### Computed band gap, reflectance at 589 nm and refractive index at 193 nm for crystals that contain sulfur

We calculated the band gap, reflectance at 589 nm and refractive index at 193 nm of 7 crystals that contain sulfur with TASK in VASP. The results are collected in the table. The structures used here had been relaxed with HSE06 in a previous step.

```
crystal,structure,band gap (eV),reflectance at 589 nm (%),refractive index at 193 nm
CuBS2,I-42d,2.3,22.81,2.050
Ga2TeS2,I4_1md,3.1,17.27,2.210
CaAg2S2,P-3m1,2.0,19.20,2.380
CuBSeS,I2_12_12_1,2.2,24.18,2.496
AlGaTeS2,Imm2,3.0,15.96,2.612
AlGaTeS2,Pmm2,3.3,15.82,2.763
Al2TeS2,I4_1md,3.8,14.23,2.934
```

Of the crystals listed, Al2TeS2 has the largest band gap (3.8 eV) and CaAg2S2 the smallest (2.0 eV). Crystals with a higher reflectance at 589 nm mostly have a smaller band gap. CuBS2 does not follow this tendency: its reflectance at 589 nm is higher than that of CaAg2S2 (22.81 % compared with 19.20 %), yet its band gap is larger (2.3 eV compared with 2.0 eV). The mean band gap is 3.3 eV for the 4 crystals that contain tellurium and 2.2 eV for all others.